The values of substitution energy and maximum gap near the Fermi level in this table are calculated, not measured. They come from r2SCAN runs in VASP 6.6.1 for 13 oxygen-doped crystals that contain nitrogen.

```
crystal     crystal structure                     defect  substitution energy (eV)  max. gap near the Fermi level (eV)
GaB2N3                   Imm2  O-doped, cell of 30 atoms                     0.690                                 2.8
Ge3N4                    P31c  O-doped, cell of 28 atoms                    -0.173                                 2.1
Si3Ge3N8                 Imm2  O-doped, cell of 28 atoms                    -0.342                                 2.7
AlBN2                      Pm  O-doped, cell of 32 atoms                    -1.137                                 2.1
CdSiN2                 Pna2_1  O-doped, cell of 32 atoms                    -1.257                                 1.7
Li5NCl2                  R-3m  O-doped, cell of 32 atoms                    -1.855                                 2.7
InAlN2                    R3m  O-doped, cell of 28 atoms                    -2.031                                 1.1
AlIn2N3                  P3m1  O-doped, cell of 36 atoms                    -2.133                                 0.4
Sc3Ga2InN6                 Cm  O-doped, cell of 24 atoms                    -2.171                                 1.8
ScInN2                 Pmn2_1  O-doped, cell of 32 atoms                    -2.366                                 1.7
Sr6GaN5              P6_3/mcm  O-doped, cell of 24 atoms                    -2.943                                 0.7
YSc2N3                   P2/m  O-doped, cell of 24 atoms                    -3.007                                 0.5
Y2Sc3N5                  Immm  O-doped, cell of 30 atoms                    -3.155                                 0.6
```

O-doped GaB2N3 has the highest substitution energy in the table, at 0.690 eV. O-doped Y2Sc3N5 has the lowest, at -3.155 eV. Sorting by substitution energy roughly sorts by maximum gap near the Fermi level in the same direction. The match is not exact. O-doped AlIn2N3 has a higher substitution energy than O-doped Sr6GaN5, at -2.133 eV against -2.943 eV. Yet its maximum gap near the Fermi level is smaller, at 0.4 eV against 0.7 eV. Averaged over the 4 crystals that contain scandium, the substitution energy is -2.675 eV. Averaged over all others, it is -1.242 eV. O-doped AlIn2N3 and O-doped Sc3Ga2InN6 match closely in substitution energy (-2.133 eV, -2.171 eV). Their maximum gap near the Fermi level values of 0.4 eV and 1.8 eV do not.

The energies given are for neutral defects. Atoms are taken from or returned to the pure elements.